# Point defects in crystals that contain lead: maximum gap near the Fermi level and outward shift of the neighbours

The table below lists the maximum gap near the Fermi level and outward shift of the neighbours of 6 point defects in crystals that contain lead. All values were calculated with PBE in Quantum ESPRESSO.

```
crystal	crystal structure	defect	max. gap near the Fermi level (eV)	mean outward shift of neighbours (Å)
LiPbIO	C2/m	I vacancy, cell of 23 atoms	2.17	0.4
ZrTi2Pb3O9	Cmm2	Zr-on-Ti antisite, cell of 30 atoms	2.37	0.1
PbSbBrO2	I4mm	Br vacancy, cell of 24 atoms	1.40	0.0
Pb4TeSeS2	R3m	S-on-Se antisite, −2% biaxial strain in the (0001) plane, cell of 32 atoms	0.29	-0.1
PbTe	rock salt	Te vacancy, cell of 31 atoms	0.23	-0.1
SiPbC2	R3m	Si-on-Pb antisite, −1% biaxial strain in the (0001) plane, cell of 28 atoms	0.72	-0.3
```

- The largest maximum gap near the Fermi level in the table was found for the Zr-on-Ti antisite in ZrTi2Pb3O9 (2.37 eV), the smallest for the Te vacancy in PbTe (0.23 eV).
- The outward shift of the neighbours and the maximum gap near the Fermi level tended to rise together: where the outward shift of the neighbours was larger, the maximum gap near the Fermi level was usually larger as well.
- A comparison of the Te vacancy in PbTe and the Si-on-Pb antisite in SiPbC2 gave a contrary result: the Te vacancy in PbTe had a larger outward shift of the neighbours (-0.1 Å, against -0.3 Å for the Si-on-Pb antisite in SiPbC2), but its maximum gap near the Fermi level was smaller (0.23 eV, against 0.72 eV).
- Averaged over the 3 crystals that contain oxygen, the maximum gap near the Fermi level was 1.98 eV, compared with 0.41 eV for the remaining crystals.